We ran LDA calculations in PySCF 2.15.1 on 10 crystals that contain sulfur, and what you see in the table are the resulting minimum direct gaps. The structures weren't relaxed again. They had been relaxed with r2SCAN+D3(BJ) before. The mean atomic mass isn't something we calculated. It follows directly from the formula.

<table>
<tr><th>crystal</th><th>structure</th><th>mean atomic mass (u)</th><th>minimum direct gap (eV)</th></tr>
<tr><td>WSeS</td><td>Cm</td><td>98.3</td><td>1.6</td></tr>
<tr><td>WMoSe3S</td><td>P2_1/m</td><td>91.5</td><td>1.3</td></tr>
<tr><td>Hg3Bi2S2Cl8</td><td>C2/m</td><td>91.2</td><td>2.8</td></tr>
<tr><td>W2SeS3</td><td>Pm</td><td>90.5</td><td>1.6</td></tr>
<tr><td>Pt4SeS7</td><td>P3m1</td><td>90.3</td><td>0.7</td></tr>
<tr><td>WMoSe2S2</td><td>Cm</td><td>83.6</td><td>1.3</td></tr>
<tr><td>WS2</td><td>P6_3/mmc</td><td>82.7</td><td>1.8</td></tr>
<tr><td>WMoSeS3</td><td>P3m1</td><td>75.8</td><td>1.6</td></tr>
<tr><td>MoSeS</td><td>Cm</td><td>69.0</td><td>1.4</td></tr>
<tr><td>SnS2</td><td>P6_3mc</td><td>60.9</td><td>1.4</td></tr>
</table>

For mean atomic mass and minimum direct gap, there's no clear pattern across the table.